Listed: elastic constant C11, Poisson's ratio and mean nearest-neighbour distance of 9 crystals of space group P6_222. All values were calculated with MACE-MPA-0 in MACE.

<table>
<tr><th>crystal</th><th>C11 (GPa)</th><th>Poisson's ratio</th><th>mean nearest-neighbour distance (Å)</th></tr>
<tr><td>CaTeO4</td><td>92</td><td>0.352</td><td>1.93</td></tr>
<tr><td>CaSeO4</td><td>92</td><td>0.290</td><td>1.80</td></tr>
<tr><td>MoPb2</td><td>92</td><td>0.310</td><td>2.99</td></tr>
<tr><td>Mg2Co</td><td>106</td><td>0.334</td><td>2.64</td></tr>
<tr><td>LaAl2C</td><td>118</td><td>0.425</td><td>2.34</td></tr>
<tr><td>VGa2</td><td>200</td><td>0.343</td><td>2.60</td></tr>
<tr><td>TiSi2</td><td>290</td><td>0.221</td><td>2.54</td></tr>
<tr><td>CrSi2</td><td>365</td><td>0.225</td><td>2.45</td></tr>
<tr><td>MoSi2</td><td>482</td><td>0.228</td><td>2.54</td></tr>
</table>

Sorting by the elastic constant C11 gives no clear ordering of the mean nearest-neighbour distance. The largest mean nearest-neighbour distance in the table is found for MoPb2 (2.99 Å), the smallest for CaSeO4 (1.80 Å).